We calculated the mean nearest-neighbour distance and surface energy of 9 films with (010) faces that contain nitrogen. The method was PET-OMAD-S. The program was UPET. The results are collected in the table below.

```
crystal,crystal structure,film,mean nearest-neighbour distance (Å),surface energy (J/m²)
Sc3AlN4(010),C2/m,4.6 Å,2.02,3.00
ZrHfN2(010),C2/m,8.1 Å,2.16,2.81
InAlN2(010),Pna2_1,10.0 Å,1.92,1.83
Li2TaSbN4(010),C2/m,6.1 Å,2.00,1.83
Ti2CN(010),Pmmn,8.5 Å,2.07,1.69
TaNbN2(010),Pmc2_1,5.7 Å,2.03,1.52
Nb2CN(010),Pmmn,8.8 Å,2.13,1.33
BaN2(010),C2/c,8.7 Å,1.69,0.57
Al2In3As4N(010),R3m,8.1 Å,2.38,0.50
```

The surface energy and the mean nearest-neighbour distance do not follow each other in any clear way. Knowing one does not tell you the other in this table. Which crystal has the largest mean nearest-neighbour distance? The answer is Al2In3As4N(010), with 2.38 Å. The smallest mean nearest-neighbour distance is found for BaN2(010), with 1.69 Å.